Table of distance to the site's neighbours, substitution energy and change in volume per atom for point defects in crystals that contain oxygen

Calculated values only: distance to the site's neighbours, substitution energy and change in volume per atom of 7 point defects in crystals that contain oxygen, obtained with SevenNet at the SevenNet-0+D3(BJ) level.

| crystal | crystal structure | defect | mean distance to neighbours (Å) | substitution energy (eV) | change in volume (%) |
|---|---|---|---|---|---|
| Sc2Si2O7 | C2/m | Sb-doped, cell of 33 atoms | 1.9439 | 6.315 | 2.6 |
| ScAl3O6 | R3 | N-doped, cell of 40 atoms | 1.9756 | 5.221 | 0.6 |
| Ta2O5 | Cmmm | Ti-doped, cell of 28 atoms | 1.9906 | 1.331 | -0.6 |
| TiGeO4 | Cmmm | Pd-doped, cell of 24 atoms | 2.0022 | 4.877 | 2.3 |
| ScInCu2O4 | P-3m1 | Cd-doped, −1% biaxial strain in the (0001) plane, cell of 32 atoms | 2.2689 | 1.608 | 0.2 |
| MgSiO3 | C2/m | Cl-doped, cell of 30 atoms | 2.2795 | 4.968 | 5.8 |
| HgO | Pnma | Cl-doped, cell of 32 atoms | 2.4464 | 0.402 | 5.7 |

At 6.315 eV, the substitution energy of Sb-doped Sc2Si2O7 is the highest in the set, while Cl-doped HgO sits at the bottom with 0.402 eV. A larger distance to the site's neighbours tends to come with a lower substitution energy in this set.

Cl-doped MgSiO3 and Ti-doped Ta2O5 go against this: Cl-doped MgSiO3 has the larger distance to the site's neighbours (2.2795 Å against 1.9906 Å), yet its substitution energy is higher, 4.968 eV against 1.331 eV. With distances to the site's neighbours of 1.9756 Å and 1.9906 Å, N-doped ScAl3O6 and Ti-doped Ta2O5 are close, but their substitution energies of 5.221 eV and 1.331 eV are not.